Calculated values of Young's modulus, Debye temperature, electronic permittivity and longitudinal speed of sound are given for 6 crystals of space group Pm that contain sulfur. All calculations were carried out in the unnamed plane-wave code at the PBEsol level. It is not shown by calculations of this type that all of these crystals can be made. Some have so far only been described on paper.

```
crystal       Young's modulus (GPa)  elastic Debye temperature (K)  electronic relative permittivity  longitudinal speed of sound (km/s)
Mg8TeSeS6                     43.84                            291                              4.49                                 5.4
Mg4TeS3                       41.93                            275                              4.67                                 5.1
MgZnCd2S4                     54.26                            263                              5.57                                 4.7
Li4Cd2GeSnS8                  41.08                            257                              5.12                                 4.2
Y2Au2SO3                      61.12                            221                              6.44                                 3.5
In4SeS3                       49.77                            218                             11.34                                 3.3
```

The electronic permittivity ranges from 4.49 for Mg8TeSeS6 to 11.34 for In4SeS3. A tendency is seen for the Debye temperature to be lower where the electronic permittivity is higher. One deviation is found for MgZnCd2S4 and Li4Cd2GeSnS8. The electronic permittivity is 5.57 for MgZnCd2S4 and 5.12 for Li4Cd2GeSnS8, while the Debye temperature is 263 K and 257 K, so the Debye temperature of MgZnCd2S4 is higher despite its higher electronic permittivity. A mean electronic permittivity of 4.91 is obtained for the 3 crystals that contain magnesium, compared with 7.63 for the others.